The table lists the densities of states near the Fermi level of 13 crystals of space group R3, calculated with r2SCAN in VASP 6.6.1. Structures: relaxed with PBE before these calculations. The mean atomic mass follows directly from the formula. These calculations do not show whether all of these crystals can be made. Some exist only on paper.

| crystal | mean atomic mass (u) | DOS within 0.2 eV of the Fermi level (states/eV per atom) |
|---|---|---|
| Nb3AlPtMo3 | 98.58 | 1.18 |
| CoNi3Sn4 | 88.73 | 0.56 |
| Sc2TaNbSe6 | 83.76 | 0.48 |
| TaMnMoP3 | 70.79 | 0.47 |
| Sc2RuBiO6 | 49.60 | 0.46 |
| ScRuBi2O6 | 66.00 | 0.40 |
| Co3NiSi4 | 43.48 | 0.39 |
| TiGa3O6 | 35.30 | 0.38 |
| Ni3Si4Ge | 45.13 | 0.38 |
| MnFeBi2O6 | 62.47 | 0.36 |
| Ni3PdSi4 | 49.35 | 0.33 |
| Ti2RuBiO6 | 50.18 | 0.32 |
| TiIn3O6 | 48.83 | 0.29 |

Of all entries, Nb3AlPtMo3 has the highest density of states near the Fermi level, at 1.18 states/eV per atom, while TiIn3O6 has the lowest, at 0.29 states/eV per atom. In most pairs of crystals, the one with the higher mean atomic mass also has the higher density of states near the Fermi level. The trend fails for Ti2RuBiO6 against Co3NiSi4. With the higher mean atomic mass (50.18 u against 43.48 u), Ti2RuBiO6 has the lower density of states near the Fermi level (0.32 states/eV per atom against 0.39 states/eV per atom).